## Table: band gaps of crystals that contain scandium

We look at 8 crystals that contain scandium. Their band gaps were calculated with LDA. The code was FLEUR. The structures used here come from an earlier relaxation with PBE+D3(BJ). Note on the mass column: it is taken from the formula, not from the calculations. The band gaps here come from LDA. Such gaps are usually smaller than measured ones. Keep in mind that some of these crystals exist only on paper. The calculations do not show which ones can be made.

```
crystal     structure  mean atomic mass (u)  band gap (eV)
ScNbP2Br2          Pm                  59.9            0.6
ScAgBr4          P2/m                  78.7            1.3
ScAsTeSe2         R3m                  81.1            0.5
ScNbPSe2          R3m                  65.4            0.0
ScSbTe2S          R3m                  90.8            0.0
ScSbSe3           R3m                  80.7            0.7
Sc2Te2Se         R-3m                  84.8            0.0
ScNbAs2Cl2      P-6m2                  59.8            0.0
```

Sorting by mean atomic mass gives no clear order in band gap. The two look unrelated in this set. ScNbP2Br2 and ScNbAs2Cl2 have nearly the same mean atomic mass: 59.9 u and 59.8 u. Their band gap differs clearly: 0.6 eV against 0.0 eV.